The following table contains electron affinity and band gap for 8 films that contain selenium. The values were calculated with VASP at the LDA level. Structural relaxation was carried out in advance with PBEsol.

| crystal | crystal structure | film | electron affinity (eV) | band gap (eV) |
|---|---|---|---|---|
| LiAsSe2(110) | C2/m | 10.8 Å | 4.83 | 0.47 |
| Ge3TeSeS(010) | Cm | 7.9 Å | 4.33 | 0.69 |
| Pb5Te2Se3(100) | C2/m | 6.4 Å | 4.13 | 0.77 |
| Pb3SeS2(010) | Immm | 12.0 Å | 3.70 | 0.95 |
| GeSnSeS(11-20) | R3m | 4.0 Å | 4.01 | 1.02 |
| Hg2SeS(11-20) | P3m1 | 4.3 Å | 4.33 | 1.39 |
| Bi2SeO2(101) | I4/mmm | 3.7 Å | 3.71 | 1.68 |
| RbLiSe(100) | P4/nmm | 16.0 Å | 2.19 | 2.00 |

- Crystals with a larger electron affinity tend to have a smaller band gap.
- This tendency is not followed by Hg2SeS(11-20) and Pb3SeS2(010). Although Hg2SeS(11-20) has the larger electron affinity (4.33 eV against 3.70 eV), its band gap is larger (1.39 eV against 0.95 eV).
- Among the crystals listed, LiAsSe2(110) has the largest electron affinity, at 4.83 eV, and RbLiSe(100) the smallest, at 2.19 eV.